Films with (11-20) faces, calculated minimum direct gap, ionisation energy and surface energy

The minimum direct gap, ionisation energy and surface energy below were calculated for 16 films with (11-20) faces with PBEsol, using VASP.

| crystal | crystal structure | film | minimum direct gap (eV) | ionisation energy (eV) | surface energy (J/m²) |
|---|---|---|---|---|---|
| ZnGeN2(11-20) | R3m | 8.0 Å | 0.448 | 5.494 | 1.3 |
| Al2GaInP4(11-20) | R3m | 5.9 Å | 0.520 | 5.540 | 0.9 |
| Al2TeC(11-20) | R3m | 9.1 Å | 0.581 | 4.452 | 0.5 |
| GaCuO2(11-20) | P6_3/mmc | 4.5 Å | 0.687 | 4.816 | 1.1 |
| HfSiC2(11-20) | R3m | 8.2 Å | 0.836 | 3.843 | 1.7 |
| Cd2PCl(11-20) | P3m1 | 8.6 Å | 0.887 | 5.346 | 0.2 |
| GaAlSb2(11-20) | P3m1 | 8.7 Å | 1.222 | 4.931 | 0.5 |
| Al2SbAs(11-20) | P3m1 | 10.4 Å | 1.257 | 5.046 | 0.6 |
| ZnCd4Te5(11-20) | R3m | 9.1 Å | 1.485 | 5.284 | 0.3 |
| InTlS2(11-20) | R-3m | 3.8 Å | 1.750 | 5.821 | 0.2 |
| Mg2Cd3Te5(11-20) | R3m | 9.2 Å | 1.797 | 5.524 | 0.3 |
| Al2InAsN2(11-20) | P3m1 | 3.5 Å | 1.912 | 5.586 | 0.6 |
| Al3In2As3P2(11-20) | R3m | 4.1 Å | 1.970 | 5.581 | 0.6 |
| Hg2PBr(11-20) | R3m | 4.3 Å | 2.245 | 5.840 | 0.1 |
| Mg3HgTe3S(11-20) | P3m1 | 4.5 Å | 2.408 | 5.688 | 0.3 |
| BN(11-20) | wurtzite | 8.9 Å | 4.188 | 6.677 | 2.6 |

As ionisation energy rises, minimum direct gap mostly rises too. Compare Al2GaInP4(11-20) with GaAlSb2(11-20). With 5.540 eV, Al2GaInP4(11-20) has the higher ionisation energy (against 4.931 eV), yet its minimum direct gap of 0.520 eV is smaller than the 1.222 eV of GaAlSb2(11-20). Another exception: ZnGeN2(11-20) has a higher ionisation energy than HfSiC2(11-20) (5.494 eV against 3.843 eV) and still a smaller minimum direct gap (0.448 eV against 0.836 eV). For ZnGeN2(11-20) and Al3In2As3P2(11-20), ionisation energy is nearly equal (5.494 eV against 5.581 eV), while minimum direct gap differs clearly (0.448 eV against 1.970 eV).